This table covers 8 point defects in crystals that contain tellurium. For each, the substitution energy and distance to the site's neighbours were computed with PBE+D3. CP2K was used.

| crystal | crystal structure | defect | substitution energy (eV) | mean distance to neighbours (Å) |
|---|---|---|---|---|
| CdTe | zinc blende | Bi-doped, cell of 32 atoms | 2.0 | 2.84 |
| BiSbTe2Se | R3m | As-doped, cell of 35 atoms | 1.2 | 3.00 |
| GaAgTe2 | I-42d | Zn-doped, cell of 32 atoms | 0.1 | 2.69 |
| Sn2TeS3 | R-3m | Bi-doped, cell of 24 atoms | 0.9 | 3.11 |
| Sn2TeSeS2 | P3m1 | Bi-doped, −0.75% biaxial strain in the (0001) plane, cell of 24 atoms | -0.3 | 3.01 |
| ZnSnTe2 | R3m | Hg-doped, cell of 28 atoms | 0.7 | 2.82 |
| Sn4Te3Se2S3 | Pm | Br-doped, cell of 24 atoms | -0.8 | 2.99 |
| Sb2Te2S | P1 | Bi-doped, cell of 30 atoms | -0.2 | 2.84 |

The substitution energy ranges from -0.8 eV for Br-doped Sn4Te3Se2S3 to 2.0 eV for Bi-doped CdTe. A clear link between substitution energy and distance to the site's neighbours is not seen here. Of these crystals, 4 contain sulfur. Their mean substitution energy is -0.1 eV. For the others, it is 1.0 eV. The defect energies are for neutral defects, with atoms exchanged with the pure elements.